**The bulk modulus, Young's modulus, longitudinal speed of sound and mean nearest-neighbour distance of crystals of four elements**

This table covers 7 crystals of four elements. Their bulk modulus, Young's modulus, longitudinal speed of sound and mean nearest-neighbour distance were obtained from calculations with MACE-MPA-0 in MACE.

| crystal | bulk modulus (GPa) | Young's modulus (GPa) | longitudinal speed of sound (km/s) | mean nearest-neighbour distance (Å) |
|---|---|---|---|---|
| Na4ZnCdS4 (I222) | 26.88 | 30.3 | 3.9 | 2.5610 |
| Sc2AlGa3N6 (Pm) | 205.35 | 257.3 | 7.8 | 2.1239 |
| Mn4FeCoGe2 (P-4m2) | 137.88 | 198.8 | 5.4 | 2.4799 |
| CdSnH2O4 (Pm) | 96.11 | 130.1 | 5.3 | 1.4379 |
| Ba2TaOsO6 (P4/mmm) | 167.71 | 177.6 | 5.4 | 2.1852 |
| Ba6GeSnO2 (Fm-3m) | 41.53 | 59.0 | 3.7 | 2.9494 |
| LuHf2NbO8 (Cmm2) | 188.92 | 231.5 | 6.2 | 2.0465 |

The longitudinal speed of sound ranges from 3.7 km/s for Ba6GeSnO2 to 7.8 km/s for Sc2AlGa3N6. In most pairs of crystals, the one whose longitudinal speed of sound is higher also has the higher bulk modulus. Take Na4ZnCdS4 and Ba6GeSnO2. The longitudinal speed of sound of Na4ZnCdS4 is higher, 3.9 km/s against 3.7 km/s, but its bulk modulus, 26.88 GPa, is lower than that of Ba6GeSnO2, 41.53 GPa.